### Calculated effective electron mass and effective hole mass for crystals of two elements

This log entry collects the effective electron mass and effective hole mass of 10 crystals of two elements, calculated at the LDA level in Quantum ESPRESSO. Relaxation of the structures was done separately, with PBEsol, ahead of these runs. For reference, the mean atomic mass is read off the formula rather than calculated.

| crystal | electron mass (mₑ) | hole mass (mₑ) | mean atomic mass (u) |
|---|---|---|---|
| CdS (wurtzite) | 0.1 | 0.282 | 72.23 |
| LiO (P6_3/mmc) | 0.9 | 2.640 | 11.47 |
| CdS (zinc blende) | 0.1 | 0.235 | 72.23 |
| GaP (zinc blende) | 0.3 | 0.197 | 50.35 |
| GeO2 (rutile) | 0.2 | 1.276 | 34.88 |
| RbN3 (P4/mmm) | 0.6 | 2.053 | 31.87 |
| PtN2 (Pa-3) | 0.8 | 0.278 | 74.36 |
| AlP (Pa-3) | 0.2 | 0.290 | 28.98 |
| SiO2 (rutile) | 0.5 | 1.229 | 20.03 |
| SnO2 (rutile) | 0.2 | 1.389 | 50.24 |

Looking down the effective hole mass column, the values run from 0.197 mₑ for GaP to 2.640 mₑ for LiO. As a rule, though with exceptions, the effective hole mass is smaller in crystals whose mean atomic mass is higher. Compared with AlP, SnO2 has a higher mean atomic mass, 50.24 u against 28.98 u, and nevertheless a larger effective hole mass, 1.389 mₑ against 0.290 mₑ. One more exception: RbN3 has a higher mean atomic mass than SiO2 (31.87 u against 20.03 u), and yet its effective hole mass of 2.053 mₑ is larger than SiO2's 1.229 mₑ. Among the 4 crystals that contain oxygen, the mean effective hole mass comes to 1.634 mₑ, while the others have a mean of 0.556 mₑ.